Below are 14 films with (100) faces with their electron affinity, minimum direct gap and ionisation energy, each calculated with HSE06@PBE using GPAW 26.7.0. The geometries rest on a prior relaxation with r2SCAN, a different method from the one used for the values.

| crystal | crystal structure | film | electron affinity (eV) | minimum direct gap (eV) | ionisation energy (eV) |
|---|---|---|---|---|---|
| Al2O3(100) | C2/m | 5.7 Å | 2.16 | 6.22 | 8.3 |
| ZnSiN2(100) | Pna2_1 | 10.5 Å | 3.04 | 3.47 | 6.5 |
| AlIn2As3(100) | I-4m2 | 10.5 Å | 3.89 | 1.48 | 5.3 |
| CsRbO2(100) | Imm2 | 6.3 Å | 1.11 | 2.11 | 3.2 |
| RbKS3(100) | Cmc2_1 | 11.0 Å | 2.81 | 2.47 | 5.3 |
| Cd5SeS4(100) | Imm2 | 4.2 Å | 3.64 | 2.92 | 6.6 |
| Al4GaP5(100) | Imm2 | 5.8 Å | 4.87 | 1.28 | 6.0 |
| Pb2SeS(100) | P4/nmm | 8.6 Å | 3.24 | 1.76 | 4.9 |
| Mg2SeS(100) | Pmmn | 3.8 Å | 3.15 | 2.90 | 6.1 |
| GaInAg2Se4(100) | I-4 | 6.0 Å | 4.64 | 1.63 | 6.2 |
| Pb4TeSeS2(100) | C2/m | 14.1 Å | 4.01 | 1.80 | 5.7 |
| KAuS(100) | Cmcm | 15.7 Å | 2.08 | 2.96 | 5.0 |
| LiC(100) | Immm | 10.9 Å | 2.27 | 4.70 | 6.9 |
| BaTeS2(100) | P-42_1m | 3.6 Å | 3.08 | 1.78 | 4.9 |

A larger minimum direct gap generally goes along with a smaller electron affinity in this table, although the trend is not strict. Compared with CsRbO2(100), ZnSiN2(100) has a larger minimum direct gap (3.47 eV against 2.11 eV) and still an electron affinity that is larger (3.04 eV against 1.11 eV). Of all entries, Al4GaP5(100) has the largest electron affinity (4.87 eV) and CsRbO2(100) the smallest electron affinity (1.11 eV).